## Calculated band gap, mean nearest-neighbour distance and ionisation energy of films with (100) faces

In this example we look at 14 films with (100) faces. For each of them the table gives the band gap, mean nearest-neighbour distance and ionisation energy, all calculated with LDA using Quantum ESPRESSO.

| crystal | crystal structure | film | band gap (eV) | mean nearest-neighbour distance (Å) | ionisation energy (eV) |
|---|---|---|---|---|---|
| ZnHgF4(100) | Cmmm | 3.5 Å | 0.705 | 2.0759 | 7.381 |
| ZnO(100) | P4_2/mnm | 5.6 Å | 1.439 | 1.8430 | 5.671 |
| SnPb4Se5(100) | I4/mmm | 8.5 Å | 0.667 | 2.8123 | 4.656 |
| ZrTiO4(100) | I-4m2 | 7.7 Å | 3.016 | 1.8943 | 7.078 |
| Ga3AsP2(100) | I-4m2 | 3.9 Å | 1.643 | 2.2859 | 5.454 |
| Sr2MgWO6(100) | I4/m | 8.2 Å | 1.829 | 1.9696 | 5.716 |
| PbClF(100) | P4/nmm | 6.0 Å | 3.086 | 2.5595 | 6.304 |
| Zn3Hg3Cl2F10(100) | – | 10 Å, Cl at the surface | 0.419 | 2.0961 | 7.043 |
| GaIn2P3(100) | Imm2 | 6.0 Å | 0.412 | 2.3904 | 5.414 |
| Al2O3(100) | C2/m | 17.0 Å | 4.456 | 1.7780 | 7.083 |
| MgZn2O3(100) | C2/m | 8.9 Å | 0.521 | 2.0124 | 4.991 |
| HfTiO4(100) | P-42_1m | 9.3 Å | 3.043 | 1.8719 | 7.879 |
| TiO2(100) | C2/m | 5.8 Å | 3.358 | 1.8250 | 8.283 |
| Pb5SeS4(100) | I4/mmm | 8.3 Å | 1.019 | 2.7261 | 4.747 |

In most cases, the crystal with the higher ionisation energy of a pair is also the one whose mean nearest-neighbour distance is smaller, so one property tends to fall as the other rises. We should not expect the rule to hold for every pair. For ZnHgF4(100) and ZnO(100), the ionisation energy values are 7.381 eV and 5.671 eV, so ZnHgF4(100) has the higher one, but the mean nearest-neighbour distance values are 2.0759 Å and 1.8430 Å, and the mean nearest-neighbour distance of ZnHgF4(100) is larger. If we sort the table by ionisation energy, TiO2(100) comes out on top with 8.283 eV, and SnPb4Se5(100) sits at the bottom with 4.656 eV.